Crystals with the spinel structure that contain oxygen: lattice parameter a and band gap

The following values of lattice parameter a and band gap were calculated for 8 crystals with the spinel structure that contain oxygen with WC, using Quantum ESPRESSO. The mean atomic mass is not a calculated result but follows from the formula.

```
crystal  mean atomic mass (u)  a (Å)  band gap (eV)
Na2WO4                  41.97   9.16            4.9
Na2MoO4                 29.42   9.12            4.4
ZnAl2O4                 26.19   8.11            3.9
Mg2GeO4                 26.46   8.27            3.2
CdAl2O4                 32.91   8.40            2.7
Mg2SnO4                 33.05   8.60            2.0
ZnIn2O4                 51.29   8.92            1.2
In2CdO4                 58.01   9.19            0.9
```

The lattice parameter a and the mean atomic mass generally rise together across the table. The tendency does not hold for Na2MoO4 and Mg2SnO4. The lattice parameter a of Na2MoO4 is larger, 9.12 Å against 8.60 Å, but its mean atomic mass, 29.42 u, is lower than that of Mg2SnO4, 33.05 u.